**Calculated volume per atom and density of states near the Fermi level of crystals that contain indium**

Table 1 gives calculated values of volume per atom and density of states near the Fermi level for 8 crystals that contain indium. The calculations used PBEsol and were run in VASP 6.6.1.

| crystal | structure | volume per atom (Å³) | DOS within 0.2 eV of the Fermi level (states/eV per atom) |
|---|---|---|---|
| GaInSe3 | I4/mcm | 23.20 | 0.554 |
| CaIn | I4/mmm | 27.30 | 0.416 |
| Al7In | P4/mmm | 17.39 | 0.385 |
| InAg | P4/mmm | 19.77 | 0.334 |
| InAg2 | C2/m | 18.49 | 0.262 |
| Ga4InSb2N3 | Cm | 18.30 | 0.133 |
| InB3As2N2 | R3m | 12.25 | 0.093 |
| InB2P3 | Imm2 | 15.10 | 0.057 |

The data show a tendency for the volume per atom and the density of states near the Fermi level to move together. A crystal with a larger volume per atom mostly has a higher density of states near the Fermi level. A counterexample is found in InAg2 and Al7In. With 18.49 Å³ against 17.39 Å³, InAg2 has the larger volume per atom. With 0.262 states/eV per atom against 0.385 states/eV per atom, its density of states near the Fermi level is still lower than that of Al7In. Across the table, the density of states near the Fermi level is highest for GaInSe3 and lowest for InB2P3. The two values are 0.554 states/eV per atom and 0.057 states/eV per atom.